### Maximum atomic spin moment, maximum gap near the Fermi level and distance to the site's neighbours of point defects in crystals that contain oxygen

This exercise uses 8 point defects in crystals that contain oxygen. Their maximum atomic spin moment, maximum gap near the Fermi level and distance to the site's neighbours come from calculations with PBE in VASP 6.6.1.

\begin{tabular}{lrrrrr}
\hline
crystal & crystal structure & defect & max. spin moment of an atom (μB) & max. gap near the Fermi level (eV) & mean distance to neighbours (Å) \\
\hline
CaMn2O4 & Fddd & Co-doped, cell of 28 atoms & 3.5 & 0.23 & 1.903 \\
Mg2Zn2CdO5 & R3m & 16.7\% Mn & 4.2 & 0.40 & 2.025 \\
Na3CoO3 & I-43m & Sn-doped, cell of 28 atoms & 2.7 & 0.61 & 2.023 \\
AlGaO3 & Cm & 8.33\% N & 0.6 & 1.85 & 1.924 \\
BaZrO3 & Cmmm & 8.33\% N, +0.8\% biaxial strain in the (110) plane & 0.5 & 2.01 & 2.163 \\
Li2HfMoO6 & R3 & V-doped, cell of 40 atoms & 0.2 & 2.32 & 1.919 \\
Al2O3 & R-3 & P-doped, cell of 40 atoms & 0.3 & 2.47 & 2.316 \\
ScAlO3 & Cm & 16.7\% Ti & 0.6 & 2.90 & 1.889 \\
\hline
\end{tabular}

The distance to the site's neighbours and the maximum atomic spin moment show no clear relation in this table.